Listed below are the band gap, electron affinity, mean nearest-neighbour distance and ionisation energy of 11 films with (010) faces that contain oxygen. None of the values is taken from experiment: each was calculated with PBE, with GPAW used for the runs.

```
crystal         crystal structure    film  band gap (eV)  electron affinity (eV)  mean nearest-neighbour distance (Å)  ionisation energy (eV)
SnO2(010)                    Pbcn   5.8 Å          1.114                     6.2                                 2.01                    7.35
SiO2(010)                  Pna2_1   7.1 Å          3.605                     4.4                                 1.60                    8.04
Ba2LaTaO6(010)               C2/m   6.1 Å          2.116                     2.4                                 2.15                    4.50
MgZn2O3(010)                 Imm2   4.9 Å          1.854                     4.0                                 1.90                    5.86
ZrTiPb2O6(010)               Amm2   8.0 Å          2.540                     2.6                                 2.02                    5.10
Sr2HfO4(010)                 Pbam   5.2 Å          2.443                     1.6                                 2.17                    4.03
MgSn2O3(010)               P2_1/m   8.0 Å          1.518                     3.2                                 2.07                    4.68
YTaO4(010)                   P2/c  16.6 Å          4.066                     3.5                                 1.98                    7.55
ZrGeO4(010)                P2_1/m   7.4 Å          3.315                     3.8                                 1.86                    7.07
NbAlO4(010)                  Cmmm  13.2 Å          1.678                     5.4                                 1.92                    7.05
NaAlO2(010)                Pna2_1   3.5 Å          2.595                     2.7                                 1.84                    5.32
```

Crystals with a larger mean nearest-neighbour distance are generally found to have a lower ionisation energy, although the trend is not followed in every case. An exception to this is found in SnO2(010) and NaAlO2(010). The mean nearest-neighbour distance of SnO2(010) is larger (2.01 Å against 1.84 Å), yet its ionisation energy is higher, at 7.35 eV compared with 5.32 eV.

Another case of this kind is found when YTaO4(010) is compared with MgZn2O3(010). The larger mean nearest-neighbour distance belongs to YTaO4(010) (1.98 Å versus 1.90 Å), but an ionisation energy of 7.55 eV is obtained for it, which is higher than the 5.86 eV of MgZn2O3(010). Although the mean nearest-neighbour distance is almost equal for SnO2(010) (2.01 Å) and ZrTiPb2O6(010) (2.02 Å), a clear difference in ionisation energy is found, 7.35 eV compared with 5.10 eV.